How crystals of three elements compare in elastic constant C12 and mean nearest-neighbour distance

The elastic constant C12 and mean nearest-neighbour distance of 8 crystals of three elements fill the table below. None of these numbers is measured. Tblite computes them all with GFN1-xTB.

| crystal | C12 (GPa) | mean nearest-neighbour distance (Å) |
|---|---|---|
| NaAg3I4 (P-43m) | 30.92 | 2.8728 |
| Cu2ICl (R-3m) | 59.56 | 2.6967 |
| Cu4Br3Cl (Pm-3m) | 49.62 | 2.6727 |
| Si2GeSn3 (I-4m2) | 50.72 | 2.5806 |
| Si2GeSn (P31m) | 57.05 | 2.4593 |
| Ge5PbC6 (P3m1) | 90.27 | 2.0053 |
| B4PN3 (P-43m) | 169.91 | 1.6675 |
| B6PN5 (R32) | 245.37 | 1.4993 |

Sort the crystals by mean nearest-neighbour distance, and their elastic constants C12 mostly run the other way. With a mean nearest-neighbour distance of 2.6967 Å, Cu2ICl outranks Si2GeSn3 at 2.5806 Å. Its elastic constant C12, however, comes out higher: 59.56 GPa for Cu2ICl against 50.72 GPa for Si2GeSn3. The highest elastic constant C12 belongs to B6PN5 (245.37 GPa) and the lowest to NaAg3I4 (30.92 GPa).